The table lists 9 point defects in crystals that contain vanadium with their change in volume per atom and distance to the site's neighbours, calculated with PET-MAD-S 1.6 in UPET 0.3.1.

```
crystal	crystal structure	defect	change in volume (%)	mean distance to neighbours (Å)
V2B3	Cmcm	16.7% C	-1.643	1.6695
Ta2V3Mn	R-3m	25% Ti	-0.512	2.9388
Ta5VC6	P-3m1	6.67% W	-0.450	2.2165
V3Ge	Pm-3n	W-doped, cell of 32 atoms	0.617	2.7765
TiVCN	R3m	14.3% O	0.706	2.2144
TaVC2	R-3m	25% Hf	1.088	2.2313
NbV2C3	P-3m1	12.5% W	1.302	2.1410
Ta2VN3	P-6	25% Hf	1.464	2.1843
V2CN	P4/mmm	P-doped, cell of 32 atoms	3.697	2.2822
```

The change in volume per atom of P-doped V2CN, 3.697 %, is the largest change in volume per atom in the table. At the other end stands V2B3 with 16.7% C with -1.643 %. The distance to the site's neighbours does not follow the change in volume per atom in any clear way here. Mean change in volume per atom: 1.956 % for the 3 crystals that contain nitrogen, 0.067 % for all others.